Table of effective electron mass and band gap for crystals that contain germanium

Here are the effective electron mass and band gap of 9 crystals that contain germanium, as obtained from PBEsol calculations with CP2K 2026.2. All geometries come from an earlier relaxation with PBE.

| crystal | electron mass (mₑ) | band gap (eV) |
|---|---|---|
| Ge5SnN8 (R-3m) | 0.1 | 1.07 |
| Si13Ge3 (Cm) | 0.3 | 0.58 |
| Li4Ge2Se5S (P1) | 0.4 | 1.55 |
| YInSiGeO7 (P1) | 0.4 | 2.98 |
| Si7GeC8 (R3m) | 0.4 | 1.32 |
| SiGeSnO6 (P2) | 0.5 | 2.71 |
| ZnGeSn2O4 (Cm) | 0.5 | 1.21 |
| Si2GeO6 (C2) | 0.5 | 4.45 |
| ZrSiGeO6 (P2) | 0.8 | 4.39 |

There is a tendency for the effective electron mass to be larger where the band gap is larger. YInSiGeO7 has a larger band gap than ZnGeSn2O4 (2.98 eV vs. 1.21 eV), yet the effective electron mass of YInSiGeO7 is smaller: 0.4 mₑ vs. 0.5 mₑ.

Compare Si2GeO6 and ZrSiGeO6: almost equal in band gap (4.45 eV vs. 4.39 eV), yet the effective electron mass differs clearly (0.5 mₑ vs. 0.8 mₑ). The mean band gap is 3.15 eV among the 5 crystals that contain oxygen and 1.13 eV among the others. The band gap ranges from 0.58 eV for Si13Ge3 up to 4.45 eV for Si2GeO6.